Tantalum-doped crystals, computed density of states near the Fermi level and substitution energy

This entry records calculated density of states near the Fermi level and substitution energy for 8 tantalum-doped crystals. All values were obtained with PBEsol as implemented in the unnamed code.

```
crystal,crystal structure,defect,DOS within 0.4 eV of the Fermi level (states/eV per atom),substitution energy (eV)
NbRu3,Cu3Au type,"Ta-doped, cell of 32 atoms",1.1,-0.211
NbWS4,–,"Ta-doped, sheet, cell of 36 atoms",0.4,0.014
WB4,Immm,"Ta-doped, +1.5% biaxial strain in the (001) plane, cell of 30 atoms",0.1,0.060
Sc2C,CdI2 type,"Ta-doped, cell of 27 atoms",0.8,0.074
Zr5Si3,P6_3/mcm,"Ta-doped, cell of 32 atoms",0.5,0.322
Ti2Cu,I4/mmm,"Ta-doped, cell of 27 atoms",0.8,0.429
HfFe2,cubic Laves,"Ta-doped, cell of 24 atoms",0.9,0.452
ZrCoF6,Fm-3m,"Ta-doped, cell of 32 atoms",0.5,2.391
```

The highest substitution energy in the table belongs to Ta-doped ZrCoF6, at 2.391 eV. The lowest belongs to Ta-doped NbRu3, at -0.211 eV. Comparing the density of states near the Fermi level with the substitution energy across the table reveals no clear pattern.

For the defect energies, the defects are neutral and atoms are exchanged with the pure elements.